For 7 films that contain iron, I ran vdW-DF-C09 calculations in SIESTA 5.4.2 and collected the work function, density of states near the Fermi level and net spin moment per atom in the table below. The crystal structures were relaxed with PBE beforehand, and these calculations use those geometries.

```
crystal,crystal structure,film,work function (eV),DOS within 0.2 eV of the Fermi level (states/eV per atom),net moment per atom (μB)
MnFeNi4Si2(110),–,"8 Å, Fe at the surface",4.7,0.85,0.94
LiFeAs(100),P4/nmm,7.6 Å,4.0,0.73,0.56
FeNi3(111),Cu3Au type,8.2 Å,5.0,0.87,1.21
Fe2Co5(0001),–,"14 Å, Fe at the surface",4.9,1.11,1.85
FeHSe2(010),Pnnm,5.9 Å,4.9,0.93,0.60
FeNi(11-20),WC type,8.8 Å,4.1,1.03,1.74
Fe2Co2Ni(001),C2/m,16.4 Å,4.0,1.07,1.87
```

- The net spin moment per atom ranges from 0.56 μB for LiFeAs(100) up to 1.87 μB for Fe2Co2Ni(001).
- There is a tendency for the net spin moment per atom to be larger where the density of states near the Fermi level is higher.
- The trend breaks for Fe2Co5(0001) and Fe2Co2Ni(001). Although Fe2Co5(0001) has the higher density of states near the Fermi level of the two (1.11 states/eV per atom and 1.07 states/eV per atom), its net spin moment per atom is smaller, at 1.85 μB against 1.87 μB.